# Calculated density, shear modulus, minimum optical phonon frequency and formation energy for crystals of space group C2/m that contain selenium

The table below lists 9 crystals of space group C2/m that contain selenium with their density, shear modulus, minimum optical phonon frequency and formation energy. All of these values come from MACE-MPA-0+D3(BJ) calculations run in MACE 0.3.16.

| crystal | density (g/cm³) | shear modulus (GPa) | min. optical phonon at Γ (cm⁻¹) | formation energy (eV/atom) |
|---|---|---|---|---|
| Zr3Se4S2 | 5.088 | 25 | 58.5 | −1.4528 |
| Sc2Se3 | 4.647 | 29 | 58.1 | −1.7145 |
| GeSnSe4 | 5.974 | 16 | 53.4 | −0.2967 |
| ZrHf4Se10 | 7.350 | 25 | 49.0 | −1.3737 |
| Bi4Se3S3 | 7.187 | 17 | 42.8 | −0.4663 |
| BiSbTeSe2 | 7.028 | 16 | 42.3 | −0.2914 |
| GeSn2Se6 | 5.924 | 14 | 28.4 | −0.3320 |
| HfPt2Se6 | 8.591 | 18 | 28.1 | −0.6727 |
| AlGaSe3 | 5.014 | 26 | −52.5 | −0.6845 |

- In general, a higher shear modulus comes with a lower formation energy in this table, with some exceptions.
- One pair that breaks the pattern is BiSbTeSe2 and GeSn2Se6. The shear modulus of BiSbTeSe2 is 16 GPa and that of GeSn2Se6 is 14 GPa, yet the formation energy of BiSbTeSe2, −0.2914 eV/atom, is higher than the −0.3320 eV/atom of GeSn2Se6.
- The shear modulus is highest for Sc2Se3 (29 GPa) and lowest for GeSn2Se6 (14 GPa).

If a frequency in this table comes out below zero, read it as an imaginary frequency. It shows that the structure would not stay in this form.